PBE+D3(BJ) calculations in GPAW gave the minimum direct gaps listed here for 10 crystals of space group Cm that contain selenium. The mean atomic mass was derived from the formula alone.

| crystal | mean atomic mass (u) | minimum direct gap (eV) |
|---|---|---|
| Bi3SbTe4Se2 | 142 | 0.250 |
| ScSb3Te3Se3 | 103 | 0.619 |
| ScSbTe2Se | 100 | 0.456 |
| Ga3In5Te3Se5 | 98 | 0.170 |
| Hf2SnSe3S3 | 90 | 0.822 |
| GaIn5Se5S | 89 | 0.468 |
| W3MoSe3S5 | 87 | 1.318 |
| HfSn2Se2S4 | 78 | 0.921 |
| PtSn2SeS5 | 75 | 1.138 |
| Al2GaInSe6 | 71 | 0.674 |

The minimum direct gap ranged from 0.170 eV for Ga3In5Te3Se5 to 1.318 eV for W3MoSe3S5. On the whole, a larger minimum direct gap went with a lower mean atomic mass in this table. Against this tendency, W3MoSe3S5 had a larger minimum direct gap than Al2GaInSe6 (1.318 eV and 0.674 eV) but a higher mean atomic mass (87 u and 71 u). Averaged over the 4 crystals that contain tellurium, the minimum direct gap was 0.374 eV. For the rest it was 0.890 eV.